A survey of density, band gap, Debye temperature and Young's modulus in crystals that contain gallium

The table below lists the density, band gap, Debye temperature and Young's modulus of 9 crystals that contain gallium, all calculated with r2SCAN in VASP.

| crystal | structure | density (g/cm³) | band gap (eV) | elastic Debye temperature (K) | Young's modulus (GPa) |
|---|---|---|---|---|---|
| Cs2AlGaS4 | C2 | 3.25 | 3.80 | 169 | 22 |
| CsGaS2 | C2/c | 3.52 | 3.76 | 160 | 21 |
| GaBP2 | R3m | 3.74 | 0.72 | 624 | 204 |
| CsGaCl3 | cubic perovskite | 3.77 | 0.00 | 230 | 42 |
| Al2Ga2SbAs3 | Cmm2 | 4.60 | 0.82 | 344 | 104 |
| GaInAs2 | P3m1 | 5.42 | 0.16 | 283 | 87 |
| Ga4SbN3 | P6_3mc | 6.13 | 0.00 | 394 | 137 |
| GaN | P6_3/mmc | 6.19 | 1.84 | 560 | 226 |
| GaRu3 | Cu3Au type | 11.23 | 0.00 | 298 | 142 |

The Young's modulus spans a range from 21 GPa for CsGaS2 to 226 GPa for GaN. There is a general tendency for the Debye temperature to be higher where the Young's modulus is higher.

A counterexample is provided by GaN and GaBP2. With a Young's modulus of 226 GPa, GaN lies above GaBP2 at 204 GPa, but its Debye temperature, at 560 K, is lower than the 624 K found for GaBP2. The 3 crystals that contain caesium have a mean Young's modulus of 28 GPa, the others one of 150 GPa.